Crystals of space group Pmm2 that contain antimony: lattice parameter c, band gap, density and volume per atom from calculation

Using r2SCAN+D3(BJ) as implemented in GPAW, we computed the lattice parameter c, band gap, density and volume per atom of 6 crystals of space group Pmm2 that contain antimony, and the table shows them side by side.

```
crystal,c (Å),band gap (eV),density (g/cm³),volume per atom (Å³)
Ca3SbP,7.05,0.64,2.657,34.117
AlB3Sb4,6.82,0.00,4.503,25.188
AlIn3Sb4,6.40,0.61,5.406,32.960
AlInSbAs,6.09,0.65,4.984,28.192
AlGaSbAs,5.89,0.52,4.773,25.520
AlGaSbP,5.80,0.63,4.281,24.189
```

At the top stands Ca3SbP, whose lattice parameter c of 7.05 Å is the largest in the table. At the other end lies AlGaSbP, at 5.80 Å. Sorting the table by volume per atom reveals a broad trend: crystals with a larger volume per atom mostly have a larger lattice parameter c too. The rule does not hold for every pair. AlInSbAs has a larger volume per atom than AlB3Sb4 (28.192 Å³ against 25.188 Å³), yet a smaller lattice parameter c (6.09 Å against 6.82 Å).